### Computed density of states near the Fermi level and Fermi velocity of crystals of space group I-4m2

Calculated values (LDA, Elk) of the density of states near the Fermi level and Fermi velocity are listed for 7 crystals of space group I-4m2. The geometries used here come from a relaxation with PBEsol. The mean atomic mass follows directly from the formula and was not calculated.

| crystal | DOS within 0.2 eV of the Fermi level (states/eV per atom) | mean atomic mass (u) | mean Fermi velocity (×10⁵ m/s) |
|---|---|---|---|
| TiNbAl2 | 0.683 | 48.7 | 3.25 |
| SiGe | 0.367 | 50.4 | 13.11 |
| TiAl2Ag | 0.765 | 52.4 | 3.76 |
| SiSn | 0.402 | 73.4 | 12.49 |
| TiAl2Ir | 0.467 | 73.5 | 4.34 |
| TaSi | 0.520 | 104.5 | 6.12 |
| SiPb | 0.466 | 117.6 | 11.92 |

Fermi velocity and density of states near the Fermi level mostly run opposite: a higher Fermi velocity usually means a lower density of states near the Fermi level. TiAl2Ag and TiNbAl2 go against this. TiAl2Ag has the higher Fermi velocity (3.76 ×10⁵ m/s against 3.25 ×10⁵ m/s), yet its density of states near the Fermi level is higher: 0.765 states/eV per atom against 0.683 states/eV per atom. Average Fermi velocity of the 3 crystals that contain titanium: 3.78 ×10⁵ m/s. Of the others: 10.91 ×10⁵ m/s. Range of the Fermi velocity: from 3.25 ×10⁵ m/s for TiNbAl2 to 13.11 ×10⁵ m/s for SiGe. Down the group, the Fermi velocity falls throughout: SiGe 13.11 ×10⁵ m/s, SiSn 12.49 ×10⁵ m/s, SiPb 11.92 ×10⁵ m/s.